Crystals of space group R3m, calculated minimum direct gap and effective electron mass

For 15 crystals of space group R3m, the minimum direct gap and effective electron mass were calculated at the TASK level in VASP. The results are tabulated below. The geometries used were taken from prior relaxations with r2SCAN.

| crystal | minimum direct gap (eV) | electron mass (mₑ) |
|---|---|---|
| Al4AsP3 | 3.2 | 0.3 |
| Al7As3P4 | 3.1 | 0.3 |
| CaAlSbS | 2.9 | 0.4 |
| Sc2AlIn2N5 | 2.4 | 0.5 |
| Sc2GaIn2N5 | 2.3 | 0.4 |
| Sc2In2BN5 | 2.2 | 0.4 |
| IrHS2 | 2.2 | 0.6 |
| Ga7As3P4 | 1.9 | 0.2 |
| Mg2Zn3TeS4 | 1.7 | 0.3 |
| AlCdSbS | 1.4 | 0.2 |
| CuSiBiS | 1.2 | 0.2 |
| CuSiAsS | 1.1 | 0.3 |
| ZnAlSbS | 1.0 | 0.2 |
| AlHgSbS | 0.5 | 0.1 |
| Al5As2PN2 | 0.4 | 0.2 |

- Al4AsP3 came out with the largest minimum direct gap, 3.2 eV. At the other end, Al5As2PN2 gave 0.4 eV.
- Crystals with a larger effective electron mass generally had a larger minimum direct gap as well.
- Against the tendency, IrHS2 shows a larger effective electron mass than Al4AsP3 (0.6 mₑ vs. 0.3 mₑ), while its minimum direct gap is smaller (2.2 eV vs. 3.2 eV).